## Results for crystals of space group Pmn2_1 that contain oxygen: mean nearest-neighbour distance and density

Calculated mean nearest-neighbour distance and density for 12 crystals of space group Pmn2_1 that contain oxygen are tabulated here. Method: MACE-MPA-0, program: MACE 0.3.16. Mean atomic mass comes from the formula alone, not from the calculations.

```json
[
  {"crystal": "CaMgO2", "mean atomic mass (u)": 24, "mean nearest-neighbour distance (Å)": 2.0936, "density (g/cm³)": 2.9},
  {"crystal": "Li3AsO4", "mean atomic mass (u)": 20, "mean nearest-neighbour distance (Å)": 1.8239, "density (g/cm³)": 3.0},
  {"crystal": "Li3SbO4", "mean atomic mass (u)": 26, "mean nearest-neighbour distance (Å)": 1.9437, "density (g/cm³)": 3.6},
  {"crystal": "TiCrO4", "mean atomic mass (u)": 27, "mean nearest-neighbour distance (Å)": 1.9138, "density (g/cm³)": 4.0},
  {"crystal": "YHO2", "mean atomic mass (u)": 30, "mean nearest-neighbour distance (Å)": 1.4917, "density (g/cm³)": 4.3},
  {"crystal": "CrHO2", "mean atomic mass (u)": 21, "mean nearest-neighbour distance (Å)": 1.3938, "density (g/cm³)": 4.3},
  {"crystal": "ZnBeO2", "mean atomic mass (u)": 27, "mean nearest-neighbour distance (Å)": 1.7344, "density (g/cm³)": 4.7},
  {"crystal": "TiNbO4", "mean atomic mass (u)": 34, "mean nearest-neighbour distance (Å)": 2.0040, "density (g/cm³)": 4.9},
  {"crystal": "GaHO2", "mean atomic mass (u)": 26, "mean nearest-neighbour distance (Å)": 1.3931, "density (g/cm³)": 5.2},
  {"crystal": "CaBi2O6", "mean atomic mass (u)": 62, "mean nearest-neighbour distance (Å)": 2.1566, "density (g/cm³)": 6.8},
  {"crystal": "LuHO2", "mean atomic mass (u)": 52, "mean nearest-neighbour distance (Å)": 1.4640, "density (g/cm³)": 8.0},
  {"crystal": "RhIrO4", "mean atomic mass (u)": 60, "mean nearest-neighbour distance (Å)": 1.9693, "density (g/cm³)": 9.0}
]
```

The density and the mean atomic mass tend to rise together, with some exceptions. The comparison between GaHO2 and YHO2 breaks the pattern. The density is 5.2 g/cm³ for GaHO2 and 4.3 g/cm³ for YHO2, but the mean atomic mass of GaHO2, 26 u, is lower than the 30 u found for YHO2. YHO2 is less dense than GaHO2 despite heavier atoms. The cause is the volume per atom, 11.850 Å³ for YHO2 and 8.214 Å³ for GaHO2, as density depends only on mass and volume per atom. Likewise, CrHO2 has a higher density than Li3SbO4 (4.3 g/cm³ against 3.6 g/cm³) while its mean atomic mass (21 u) is lower than that of Li3SbO4 (26 u). Although the atoms of Li3SbO4 are heavier than those of CrHO2, each takes up 12.064 Å³ against 8.152 Å³. Since density is mean atomic mass divided by volume per atom, that is the full reason Li3SbO4 is less dense.